Notes on layer spacing and band gap in sheets that contain iodine

Table of layer spacing and band gap, calculated with LDA in SIESTA, covering 14 sheets that contain iodine.

```
crystal                            form  layer spacing (Å)  band gap (eV)
CrPI                parallel, P over Cr               5.84            0.0
FeI2                           2 layers               6.57            0.0
NbWI2N2                        2 layers               5.89            0.0
GaCuI4                         2 layers               6.53            0.0
Y2C2IBr                        2 layers               9.93            0.0
ScPd5I2                        2 layers               9.81            0.0
YCI                            2 layers              10.24            0.0
HfIN                           2 layers              10.32            0.7
ZrIN                           2 layers               9.16            1.1
PbI2                           4 layers               6.78            2.1
CdI2     turned 180°, I over a deeper I               6.70            2.3
YIO                            2 layers               8.96            3.3
MgI2                           2 layers               6.71            3.5
MgIBr                          2 layers               6.33            3.5
```

Range of layer spacing: from 5.84 Å for CrPI up to 10.32 Å for HfIN. In this table the layer spacing and the band gap show no clear relation. Taking only the 3 crystals that contain yttrium gives a mean layer spacing of 9.71 Å. All other entries give 7.33 Å.